Minimum direct gaps for crystals that contain selenium

For 10 crystals that contain selenium, the table lists minimum direct gaps as calculated at the PBE0 level in VASP. I took the structures from an earlier relaxation at the rev-vdW-DF2 level. I did not calculate the mean atomic mass. It follows from the chemical formula.

| crystal | minimum direct gap (eV) | mean atomic mass (u) |
|---|---|---|
| Hf2PtSe4S2 (P3m1) | 2.41 | 104 |
| ZrSnSe2S2 (P3m1) | 2.29 | 72 |
| Sn3Se5S (P3m1) | 2.17 | 87 |
| Pb2SeS (Amm2) | 2.09 | 131 |
| CdSe4S (Pmn2_1) | 2.08 | 77 |
| W2Te3Se (P3m1) | 2.01 | 138 |
| Ge2SeS (Amm2) | 1.95 | 64 |
| CaSe4S (Pmn2_1) | 1.89 | 65 |
| Sc2Ge2Se5 (P-3m1) | 1.86 | 70 |
| SnPb4Se4S (I4mm) | 0.96 | 130 |

In this set, knowing the minimum direct gap of a crystal tells little about its mean atomic mass. Pb2SeS and CdSe4S have nearly the same minimum direct gap (2.09 eV and 2.08 eV) but clearly different mean atomic mass (131 u and 77 u). The minimum direct gap ranges from 0.96 eV for SnPb4Se4S to 2.41 eV for Hf2PtSe4S2.